Calculated effective electron mass, mean nearest-neighbour distance and effective hole mass of crystals that contain aluminium

Listed here are 16 crystals that contain aluminium with their effective electron mass, mean nearest-neighbour distance and effective hole mass. All values were calculated with PBEsol in VASP.

| crystal | electron mass (mₑ) | mean nearest-neighbour distance (Å) | hole mass (mₑ) |
|---|---|---|---|
| YbLuAl2O6 (P-3m1) | 0.374 | 1.9216 | 1.09 |
| AlGaIn2O6 (R-3) | 0.227 | 1.9590 | 1.43 |
| YAlGa2N4 (P-42m) | 0.210 | 1.9731 | 1.21 |
| LuYAl2O6 (Fm-3m) | 0.442 | 1.9804 | 0.73 |
| LaAl2BiO6 (R3) | 0.353 | 2.0014 | 2.08 |
| TaMn2AlO6 (Fm-3m) | 0.267 | 2.0198 | 1.48 |
| AlCuS2 (R-3m) | 0.376 | 2.1910 | 0.69 |
| AlGa4BP6 (Cm) | 0.341 | 2.2247 | 0.30 |
| AlGa3P4 (R3m) | 0.331 | 2.3561 | 0.23 |
| Al5GaP6 (P3m1) | 0.358 | 2.3657 | 0.38 |
| Al3Ga2InAs4P2 (P1) | 0.087 | 2.4179 | 0.19 |
| Al2GaInAs2P2 (Cm) | 0.168 | 2.4267 | 0.26 |
| AlGa5As6 (P3m1) | 0.036 | 2.4508 | 0.09 |
| AlGa2SbAs2 (Cm) | 0.043 | 2.4830 | 0.10 |
| AlGaSbAs (R3m) | 0.080 | 2.5077 | 0.11 |
| AlSb (wurtzite) | 0.148 | 2.6678 | 0.21 |

Crystals with a larger mean nearest-neighbour distance mostly have a smaller effective electron mass. One case against the tendency: Al5GaP6, with a larger mean nearest-neighbour distance than YAlGa2N4 (2.3657 Å against 1.9731 Å), has an effective electron mass of 0.358 mₑ, which is larger than the 0.210 mₑ of YAlGa2N4. Split by whether they contain arsenic, the crystals give mean values of effective electron mass of 0.083 mₑ for the 5 that do and 0.312 mₑ for those that do not.

Whether every crystal listed here can actually be made is not something these calculations reveal, and some are known only on paper.